Computed substitution energy, density of states near the Fermi level and maximum atomic spin moment for point defects in crystals that contain aluminium

Here are 7 point defects in crystals that contain aluminium. We calculated their substitution energy, density of states near the Fermi level and maximum atomic spin moment with PBEsol, using GPAW.

| crystal | crystal structure | defect | substitution energy (eV) | DOS within 0.4 eV of the Fermi level (states/eV per atom) | max. spin moment of an atom (μB) |
|---|---|---|---|---|---|
| V3Al | Pm-3n | Cd-doped, cell of 32 atoms | 1.4 | 1.428 | 0.00 |
| TiAlCoAg | P4mm | Hf-doped, −3.6% biaxial strain in the (001) plane, cell of 32 atoms | 0.2 | 0.743 | 0.01 |
| TiAlCo4 | F-43m | In-doped, cell of 24 atoms | 0.9 | 1.265 | 0.58 |
| Ti3AlCo4 | Im-3m | Ge-doped, cell of 32 atoms | 0.6 | 0.889 | 0.59 |
| Li5Al4 | P-3m1 | Fe-doped, cell of 36 atoms | 1.1 | 0.270 | 1.94 |
| AlFeCo2 | Heusler | Ga-doped, cell of 32 atoms | -0.3 | 0.440 | 2.70 |
| Mg2Mn3AlSe8 | R-3m | Cu-doped, cell of 28 atoms | 1.5 | 0.411 | 3.49 |

Put the density of states near the Fermi level next to the maximum atomic spin moment. Mostly, when one goes up, the other goes down. The trend isn't perfect. Compare In-doped TiAlCo4 with Hf-doped TiAlCoAg. Density of states near the Fermi level: 1.265 states/eV per atom and 0.743 states/eV per atom. Maximum atomic spin moment: 0.58 μB and 0.01 μB. So In-doped TiAlCo4 has the higher density of states near the Fermi level, but its maximum atomic spin moment is larger. The maximum atomic spin moment runs from 0.00 μB for Cd-doped V3Al up to 3.49 μB for Cu-doped Mg2Mn3AlSe8. We treat neutral defects only. Atoms are exchanged with the pure elements when we compute the energies.